### Calculated ionisation energy and band gap for films with (110) faces

Using GPAW 26.7.0, the ionisation energy and band gap of the 14 films with (110) faces collected in this table were computed with PBE. All crystal structures were relaxed beforehand with PBEsol.

```json
[
  {"crystal": "BeSnP2(110)", "crystal structure": "I-42d", "film": "9.5 Å", "ionisation energy (eV)": 5.120, "band gap (eV)": 0.462},
  {"crystal": "InN(110)", "crystal structure": "zinc blende", "film": "5.3 Å", "ionisation energy (eV)": 5.153, "band gap (eV)": 0.641},
  {"crystal": "BeTe(110)", "crystal structure": "zinc blende", "film": "9.9 Å", "ionisation energy (eV)": 5.247, "band gap (eV)": 1.526},
  {"crystal": "CdS(110)", "crystal structure": "zinc blende", "film": "10.3 Å", "ionisation energy (eV)": 5.936, "band gap (eV)": 1.603},
  {"crystal": "InCuSe2(110)", "crystal structure": "I-42d", "film": "6.1 Å", "ionisation energy (eV)": 4.913, "band gap (eV)": 0.703},
  {"crystal": "ZnSe(110)", "crystal structure": "zinc blende", "film": "17.9 Å", "ionisation energy (eV)": 5.626, "band gap (eV)": 1.694},
  {"crystal": "In2Se3(110)", "crystal structure": "Imm2", "film": "11.6 Å", "ionisation energy (eV)": 5.646, "band gap (eV)": 1.253},
  {"crystal": "PbTe(110)", "crystal structure": "rock salt", "film": "18.2 Å", "ionisation energy (eV)": 4.489, "band gap (eV)": 0.754},
  {"crystal": "GaCuSe2(110)", "crystal structure": "I-42d", "film": "4.0 Å", "ionisation energy (eV)": 5.316, "band gap (eV)": 1.891},
  {"crystal": "MgF2(110)", "crystal structure": "rutile", "film": "9.8 Å", "ionisation energy (eV)": 8.747, "band gap (eV)": 5.943},
  {"crystal": "InTe(110)", "crystal structure": "C2/m", "film": "8.3 Å", "ionisation energy (eV)": 5.155, "band gap (eV)": 0.433},
  {"crystal": "ZrTiO4(110)", "crystal structure": "Pmc2_1", "film": "7.1 Å", "ionisation energy (eV)": 7.450, "band gap (eV)": 3.389},
  {"crystal": "CsCl(110)", "crystal structure": "rock salt", "film": "7.3 Å", "ionisation energy (eV)": 5.293, "band gap (eV)": 3.917},
  {"crystal": "Sn(110)", "crystal structure": "diamond", "film": "11.6 Å, H-capped", "ionisation energy (eV)": 4.478, "band gap (eV)": 0.346}
]
```

Moving to entries with a higher ionisation energy, one usually finds that the band gap is larger as well. Compared with CsCl(110), CdS(110) has a higher ionisation energy (5.936 eV vs. 5.293 eV) and still a smaller band gap (1.603 eV vs. 3.917 eV), contrary to the trend. With 8.747 eV, MgF2(110) shows the highest ionisation energy in the table, while the lowest ionisation energy, 4.478 eV, belongs to Sn(110).